The 9 films with (10-10) faces that contain sulfur in the table below were calculated with PBEsol in GPAW, and for each we give the surface energy and band gap.

```
crystal         crystal structure    film  surface energy (J/m²)  band gap (eV)
LiTiS2(10-10)               P-3m1  14.7 Å                  0.717          0.000
LiNbS2(10-10)            P6_3/mmc  11.5 Å                  1.608          0.000
HgS(10-10)                 P6_3mc   7.2 Å                  0.330          0.336
Sn3Te2S(10-10)              P-3m1  11.2 Å                  0.402          0.000
CoNiS2(10-10)               P-3m1  11.6 Å                  0.620          0.000
CdHgS2(10-10)              P6_3mc  10.8 Å                  0.452          0.666
NaS(10-10)                  P-62m   4.4 Å                  0.432          1.014
Pb3SeS2(10-10)              P-3m1  14.6 Å                  0.450          0.651
BaTaS3(10-10)            P6_3/mmc  17.7 Å                  0.292          0.000
```

At the top end of the surface energy values sits LiNbS2(10-10) with 1.608 J/m². At the bottom end is BaTaS3(10-10) with 0.292 J/m². Knowing the surface energy of a crystal in this set says little about its band gap.